# Minimum direct gap and effective hole mass across a set of single layers

Each row of the table is one of 11 single layers, and the columns give the minimum direct gap and effective hole mass. These values were obtained by calculation with r2SCAN in VASP 6.6.1. Before these calculations, the crystal structures had been relaxed with a different method, r2SCAN+D3(BJ).

| crystal | minimum direct gap (eV) | hole mass (mₑ) |
|---|---|---|
| GaInTeSe | 2.2 | 2.999 |
| ZnSn5O6 | 3.0 | 2.440 |
| ZrNCl | 2.5 | 2.212 |
| PbO | 3.2 | 1.468 |
| BiSbS3 | 1.6 | 1.413 |
| MoSe2 | 1.6 | 0.600 |
| Sn2SeS3 | 1.5 | 0.472 |
| Sn3Se4S2 | 1.2 | 0.405 |
| ZrHf2Se2S4 | 1.3 | 0.241 |
| ZrSeS | 1.6 | 0.232 |
| ZrHfSe2S2 | 1.1 | 0.226 |

The largest minimum direct gap belongs to PbO (3.2 eV), the smallest to ZrHfSe2S2 (1.1 eV). A crystal with a larger minimum direct gap will, more often than not, also have a larger effective hole mass. The trend breaks for PbO and GaInTeSe: PbO has a larger minimum direct gap (3.2 eV, against 2.2 eV for GaInTeSe), but the effective hole mass of PbO is smaller, at 1.468 mₑ against 2.999 mₑ. The 6 crystals that contain sulfur have a mean minimum direct gap of 1.4 eV. For the others the mean is 2.5 eV.